## A computational survey of minimum direct gap, volume per atom and density in crystals that contain germanium

The table gives the minimum direct gap, volume per atom and density of 20 crystals that contain germanium, all of which I computed at the r2SCAN+rVV10 level using the unnamed plane-wave code.

| crystal | structure | minimum direct gap (eV) | volume per atom (Å³) | density (g/cm³) |
|---|---|---|---|---|
| GeSnBi4Te8 | C2/m | 0.755 | 33.35 | 7.28 |
| Ge2BiSbTe5 | R3m | 0.289 | 31.07 | 6.62 |
| Ge2As2Te5 | P-3m1 | 0.414 | 27.45 | 6.27 |
| GeSb2Se4 | R3m | 0.284 | 25.92 | 5.78 |
| HgGeS | P3m1 | 1.523 | 25.00 | 6.76 |
| GeSnSeS | Pm | 1.125 | 24.17 | 5.19 |
| GeSb2S4 | R3m | 0.244 | 23.30 | 4.52 |
| SiGeP2 | P3m1 | 1.457 | 23.27 | 2.90 |
| Cd2Ge2AsP3 | C2 | 1.005 | 22.86 | 4.89 |
| SiGe | P3m1 | 1.159 | 21.23 | 3.94 |
| Si5Ge | P3m1 | 1.757 | 20.42 | 2.89 |
| GeO2 | P6_222 | 4.097 | 16.21 | 3.57 |
| TiGeO3 | R-3 | 1.643 | 13.80 | 4.05 |
| Sc2Ge2O5 | P-3m1 | 1.085 | 12.84 | 4.53 |
| SiGeN2O | Cm | 4.663 | 12.65 | 3.80 |
| Sc2SiGeO7 | Cm | 5.223 | 11.88 | 3.85 |
| Cd2SiGeO6 | R3 | 2.880 | 10.73 | 6.52 |
| Li2WGeO6 | P4/m | 2.885 | 9.99 | 6.09 |
| MgGeO3 | R-3 | 5.015 | 9.63 | 5.00 |
| SiGeO4 | I4_1md | 4.067 | 8.49 | 5.37 |

The minimum direct gap ranges from 0.244 eV for GeSb2S4 to 5.223 eV for Sc2SiGeO7. A larger minimum direct gap mostly goes along with a smaller volume per atom in this set.

An exception is found for GeSnBi4Te8 and GeSb2S4: the minimum direct gap of GeSnBi4Te8 is larger (0.755 eV against 0.244 eV), yet its volume per atom is larger (33.35 Å³ against 23.30 Å³). Among the crystals, 9 contain oxygen. Their mean minimum direct gap is 3.506 eV, compared with 0.910 eV for the others. These calculations do not show whether all of these crystals can be made, and some of them exist only on paper.